# Calculated minimum optical phonon frequency and formation energy for a set of crystals that contain phosphorus

Below are 9 crystals that contain phosphorus with their minimum optical phonon frequency and formation energy. The values were calculated with MACE-MPA-0, using MACE 0.3.16. For completeness: the mean atomic mass is derived from the formula alone.

| crystal | structure | min. optical phonon at Γ (cm⁻¹) | formation energy (eV/atom) | mean atomic mass (u) |
|---|---|---|---|---|
| TaNb3P4 | C2 | 102.8 | -0.949 | 72.95 |
| VCo4W3P4 | Pm | 91.6 | -0.558 | 80.17 |
| AlTlAsP | P3m1 | 63.0 | -0.146 | 84.31 |
| In3AsP2 | Cm | 51.9 | -0.233 | 80.22 |
| Ta4PBr | P4mm | 49.4 | -0.299 | 139.11 |
| Ga3SbAsPN2 | Cm | 47.2 | -0.024 | 58.10 |
| Al8SbP7 | R3m | 41.1 | -0.547 | 34.65 |
| Al3Sb3AsP5 | Pmm2 | 26.0 | -0.083 | 56.33 |
| MnAuP | P-62m | -55.8 | 0.057 | 94.29 |

On the whole, the formation energy is lower where the minimum optical phonon frequency is higher. AlTlAsP and Al8SbP7 go against this. The minimum optical phonon frequency of AlTlAsP is higher (63.0 cm⁻¹ against 41.1 cm⁻¹), but its formation energy is higher (-0.146 eV/atom against -0.547 eV/atom). The minimum optical phonon frequency is highest for TaNb3P4 (102.8 cm⁻¹) and lowest for MnAuP (-55.8 cm⁻¹).

Read any negative phonon frequency in the table as imaginary. An imaginary frequency means the structure is not stable in this form. Whether each of these crystals can actually be made is not something these calculations show. Some are known only on paper.